Calculated values of net spin moment per atom and volume per atom for 10 crystals that contain titanium follow. Method: r2SCAN. Program: VASP. The column of mean atomic mass comes from the chemical formula alone.

```
crystal	mean atomic mass (u)	net moment per atom (μB)	volume per atom (Å³)
TiNiO3 (R3c)	30.91	0.0	10.007
LuTiSi2O7 (C2/c)	35.55	0.1	11.839
Sr2TiRuO6 (Fm-3m)	42.02	0.2	12.063
TiCo2SnO6 (R3)	38.04	0.6	10.804
Ti3CrAlN5 (Cm)	29.26	0.1	9.178
LaTiAl2O6 (P-3m1)	33.67	0.1	11.580
LaMgTiO4 (I4mm)	39.30	0.1	12.370
TiAlFe2 (Heusler)	46.63	0.2	12.148
Sc2TiSbO6 (R3)	35.55	0.1	12.381
Ti2CrN3 (P-3m1)	31.63	0.4	9.351
```

Where the volume per atom is larger, the mean atomic mass is usually higher too. One case against the trend: for Sc2TiSbO6 the volume per atom is 12.381 Å³ and the mean atomic mass is 35.55 u, for Sr2TiRuO6 the volume per atom is 12.063 Å³ and the mean atomic mass is 42.02 u. The larger volume per atom here comes with the lower mean atomic mass. Of all entries, Sc2TiSbO6 shows the largest volume per atom (12.381 Å³) and Ti3CrAlN5 the smallest volume per atom (9.178 Å³).